Crystals that contain silicon: minimum direct gaps

Take 14 crystals that contain silicon. Their minimum direct gaps were worked out with mBJ in VASP, and that is what the table shows. The starting point is a set of structures relaxed with PBEsol, a different method from the one behind these results. The mean atomic mass column is different from the others, since it comes straight from the formula rather than from any calculation.

| crystal | structure | mean atomic mass (u) | minimum direct gap (eV) |
|---|---|---|---|
| SiSn | Imm2 | 73 | 0.2 |
| SiGe9 | R3m | 68 | 0.9 |
| SiGe4 | Imma | 64 | 1.0 |
| Si6Ge7Sn | C2 | 57 | 1.5 |
| TiSi4C5 | R3m | 22 | 1.8 |
| SiSn3O8 | P2 | 43 | 3.1 |
| Si3GeO8 | R-3 | 24 | 4.3 |
| LaLuSi2O7 | C2 | 44 | 5.0 |
| ZnCdSi2O6 | R3 | 33 | 5.2 |
| ZnSi2GeO7 | C2 | 28 | 5.4 |
| Si3N4 | P31c | 20 | 6.2 |
| ZrSiO4 | F-43m | 31 | 6.7 |
| Al2SiO5 | C2/c | 20 | 7.5 |
| SiO2 | Fd-3m | 20 | 8.9 |

On the whole, the higher the mean atomic mass, the smaller the minimum direct gap, as a rule rather than without fail. Compare ZnCdSi2O6 with TiSi4C5. The mean atomic mass is higher for ZnCdSi2O6 (33 u against 22 u), but the minimum direct gap of ZnCdSi2O6 is larger (5.2 eV against 1.8 eV). The mean minimum direct gap is 5.8 eV for the 8 crystals that contain oxygen and 1.9 eV for all the rest. SiO2 comes out with the largest minimum direct gap in the table, 8.9 eV, while SiSn has the smallest, 0.2 eV. Calculations like these can't show whether every one of these crystals can be made, and some are known only on paper.